Calculated elastic constant C11, minimum direct gap, elastic constant C12 and formation energy for crystals that contain phosphorus

This table holds the elastic constant C11, minimum direct gap, elastic constant C12 and formation energy of 6 crystals that contain phosphorus, calculated with vdW-DF-cx in SIESTA 5.4.2.

| crystal | C11 (GPa) | minimum direct gap (eV) | C12 (GPa) | formation energy (eV/atom) |
|---|---|---|---|---|
| Mg2PBr (R3m) | 63 | 0.49 | 37.0 | -0.8449 |
| Al3CuP2Te2 (P-4m2) | 119 | 0.65 | 34.5 | -0.3859 |
| Al3CuP2Se2 (P-4m2) | 131 | 0.97 | 37.5 | -0.5848 |
| Mg2PI (R3m) | 61 | 1.15 | 32.4 | -0.7482 |
| ScPdP (half-Heusler) | 160 | 1.15 | 113.2 | -1.0693 |
| NaLi2P (Heusler) | 70 | 2.20 | 21.5 | -0.5806 |

I get the highest elastic constant C11 for ScPdP, at 160 GPa, and the lowest elastic constant C11 for Mg2PI, at 61 GPa. Sorting by elastic constant C11 roughly sorts by elastic constant C12 too, since higher elastic constants C11 tend to come with higher elastic constants C12. An exception is Al3CuP2Te2: its elastic constant C11 is higher than that of Mg2PBr (119 GPa against 63 GPa), yet its elastic constant C12 is lower (34.5 GPa against 37.0 GPa).